Listed: static permittivity and density of 11 crystals that contain zinc, computed with PBEsol in the unnamed code.

```
crystal            static relative permittivity  density (g/cm³)
Ba2ZnWO6 (Fm-3m)                          33.02              7.8
Zr2TiZn3N6 (P31m)                         52.84              6.1
MgZnO2 (C2/m)                             16.82              5.3
ZnAl2Se4 (I-4)                             9.24              4.4
MgZnO2 (Pmc2_1)                            7.58              4.3
ZnS (zinc blende)                          9.00              4.2
MgZnCd2S4 (Pm)                             8.62              4.0
Zn3BeS4 (P-43m)                            8.66              3.9
MgZnSeS (Cc)                               8.27              3.7
Mg3ZnF8 (Immm)                             6.03              3.6
Mg2Zn3SeS4 (R3m)                           8.42              3.5
```

A higher static permittivity mostly goes with a higher density here. The trend is not followed by Zn3BeS4 and MgZnO2 (Pmc2_1). The static permittivity of Zn3BeS4 is higher (8.66, against 7.58 for MgZnO2 (Pmc2_1)), while the density of Zn3BeS4, at 3.9 g/cm³, is lower than the 4.3 g/cm³ of MgZnO2 (Pmc2_1).